For this part of the work we calculated the elastic constant C11 and density of 8 crystals of space group Pm-3m, using vdW-DF-cx as implemented in SIESTA, and the results are collected in the table below. The mean atomic mass depends only on the formula, so it is not an outcome of the calculations.

| crystal | C11 (GPa) | density (g/cm³) | mean atomic mass (u) |
|---|---|---|---|
| Si | 208 | 2.842 | 28.1 |
| S | 144 | 3.120 | 32.1 |
| MgSc3C | 132 | 2.952 | 34.2 |
| Sc3CdC | 145 | 4.670 | 51.9 |
| Ca3PbO | 116 | 5.107 | 68.7 |
| Sr3PbO | 96 | 5.980 | 97.2 |
| Sn | 126 | 6.823 | 118.7 |
| Ba3PbO | 77 | 6.553 | 127.0 |

On the whole, crystals with a higher elastic constant C11 tend to have a lower mean atomic mass, although the trend is not without exceptions. The comparison between Sc3CdC and S runs the other way. Although the elastic constant C11 of Sc3CdC is higher, at 145 GPa against 144 GPa, its mean atomic mass is higher, at 51.9 u against 32.1 u. On average, the elastic constant C11 is 96 GPa among the 3 crystals that contain lead, compared with 151 GPa among the rest of the table.